# Crystals of space group Pmn2_1 that contain gallium: mean nearest-neighbour distance, transverse speed of sound and Young's modulus

This table presents the mean nearest-neighbour distance, transverse speed of sound and Young's modulus of 12 crystals of space group Pmn2_1 that contain gallium. The values were computed with PET-OMat-S using UPET.

```
crystal       mean nearest-neighbour distance (Å)  transverse speed of sound (km/s)  Young's modulus (GPa)
GaBPN                                      1.7781                             5.169                 278.99
GaAlN2                                     1.9143                             5.045                 290.31
AlGaPN                                     2.0416                             4.013                 152.05
Li2AlGaO4                                  1.8448                             3.950                 134.20
GaAlAs2                                    2.4818                             3.022                  97.95
ScTaGa2                                    2.6128                             2.643                 150.04
Ga2SbAs                                    2.5370                             2.516                  81.40
Ga2In4Sb3As3                               2.6497                             2.118                  60.87
GaIn2Sb2As                                 2.6566                             2.074                  58.58
GaNi2Sb                                    2.4565                             2.026                  91.52
GaNiIrBi                                   2.5501                             1.846                 110.20
Ga4CdAu                                    2.6917                             0.994                  22.40
```

The Young's modulus ranges from 22.40 GPa for Ga4CdAu to 290.31 GPa for GaAlN2. A higher Young's modulus is usually accompanied by a higher transverse speed of sound in this table.

Not every pair follows the trend. GaNiIrBi, whose Young's modulus is higher than that of Ga2SbAs (110.20 GPa versus 81.40 GPa), has a transverse speed of sound of 1.846 km/s, which is lower than the 2.516 km/s found for Ga2SbAs. Similarly, whereas GaNi2Sb has a higher Young's modulus than Ga2In4Sb3As3 (91.52 GPa and 60.87 GPa respectively), the transverse speed of sound of GaNi2Sb is lower than that of Ga2In4Sb3As3, with values of 2.026 km/s and 2.118 km/s. The 3 crystals that contain nitrogen have a mean Young's modulus of 240.45 GPa, compared with 89.68 GPa for the others.